## Lattice parameters a across crystals of space group P3m1

This page collects 10 crystals of space group P3m1 together with their lattice parameters a, which we calculated with revPBE+D3 using SIESTA. The mean atomic mass in the table was not calculated but simply worked out from each formula.

| crystal | mean atomic mass (u) | a (Å) |
|---|---|---|
| MgZn2Te2Se | 81.54 | 4.316 |
| Al2InAs3 | 65.59 | 4.138 |
| Cd2AsI | 106.66 | 4.504 |
| MgHg2Te2Se | 126.61 | 4.543 |
| CaZnO2 | 34.36 | 3.524 |
| MgZnO2 | 30.42 | 3.306 |
| Al2InBi3 | 132.62 | 4.617 |
| MgCd2Te2Se | 97.22 | 4.504 |
| Zn3TeSeS | 72.46 | 4.035 |
| ZnCdO2 | 52.45 | 3.423 |

- The lattice parameter a ranges from 3.306 Å for MgZnO2 up to 4.617 Å for Al2InBi3.
- The mean atomic mass and the lattice parameter a broadly move together here, with a higher mean atomic mass typically paired with a larger lattice parameter a.
- Zn3TeSeS and Al2InAs3 break the pattern: Zn3TeSeS has the higher mean atomic mass of the two (72.46 u versus 65.59 u), and still its lattice parameter a (4.035 Å) is smaller than that of Al2InAs3 (4.138 Å).
- The series MgZn2Te2Se 4.316 Å, MgCd2Te2Se 4.504 Å, MgHg2Te2Se 4.543 Å replaces one element by the next heavier one in its group, and the lattice parameter a increases each time.

These results say nothing about whether every crystal listed here can be synthesised, and some are known only from calculations.